Computed maximum gap near the Fermi level and maximum atomic spin moment for point defects in crystals that contain germanium

You'll find 10 point defects in crystals that contain germanium listed below together with their maximum gap near the Fermi level and maximum atomic spin moment, each calculated with LDA using GPAW 26.7.0.

```
crystal,crystal structure,defect,max. gap near the Fermi level (eV),max. spin moment of an atom (μB)
Ge3N4,P31c,"Si-doped, cell of 28 atoms",1.1,0.23
SiGeN2O,Cm,"N vacancy (next to 2 Ge and 1 Si), cell of 29 atoms",1.4,0.12
Si3Ge3N8,P-6,"N vacancy (next to 3 Ge), cell of 27 atoms",1.6,0.08
GeSnO4,Cmmm,"Ge vacancy, cell of 23 atoms",1.6,0.34
Si2GeN4,P2_1/m,"S-doped, cell of 28 atoms",1.7,0.18
MgGeN2,Pna2_1,12.5% C,2.2,0.22
Si3GeO8,C2,"Si vacancy (site 2 of 2), cell of 23 atoms",2.5,0.60
HfGeO4,Cmmm,"Ge vacancy, cell of 23 atoms",2.7,0.54
GeO2,P3_221,16.7% Al,3.2,0.16
Na4SiGeO6,Cm,"Na vacancy (site 2 of 4), cell of 23 atoms",3.6,0.14
```

The maximum atomic spin moment does not follow the maximum gap near the Fermi level in any clear way in this set. Split the table into the 5 crystals that contain nitrogen and the rest, and the mean maximum gap near the Fermi level is 1.6 eV in the first group and 2.7 eV in the second.